# Table of mean nearest-neighbour distance and band gap for films with (111) faces that contain fluorine

For 8 films with (111) faces that contain fluorine, we calculated the mean nearest-neighbour distance and band gap with PBE in GPAW 26.7.0, and the results are gathered in the table below.

| crystal | crystal structure | film | mean nearest-neighbour distance (Å) | band gap (eV) |
|---|---|---|---|---|
| SrF2(111) | fluorite | 13.5 Å | 2.5241 | 6.3 |
| CdF2(111) | fluorite | 9.5 Å | 2.3709 | 3.1 |
| Si4F(111) | – | 13 Å, H-capped, F at the surface | 2.0663 | 0.8 |
| Sr3Cl2F4(111) | – | 10 Å, Cl at the surface | 2.6107 | 5.4 |
| Sn3F(111) | – | 12 Å, H-capped, F at the surface | 2.4008 | 0.0 |
| PbF2(111) | fluorite | 3.5 Å | 2.5797 | 3.5 |
| Si3F(111) | – | 10 Å, H-capped, F at the surface | 1.9999 | 0.9 |
| BaF2(111) | fluorite | 14.5 Å | 2.6849 | 6.1 |

Crystals with a larger mean nearest-neighbour distance mostly have a larger band gap as well, although this is a tendency rather than a strict rule. An exception appears with Sr3Cl2F4(111) and SrF2(111). The band gap of Sr3Cl2F4(111) is smaller (5.4 eV, against 6.3 eV for SrF2(111)), even though Sr3Cl2F4(111) has the larger mean nearest-neighbour distance (2.6107 Å, against 2.5241 Å). Likewise, Sn3F(111) and Si3F(111) do not follow the tendency. With 2.4008 Å, the mean nearest-neighbour distance of Sn3F(111) is larger than the 1.9999 Å of Si3F(111), but its band gap of 0.0 eV is smaller than the 0.9 eV found for Si3F(111).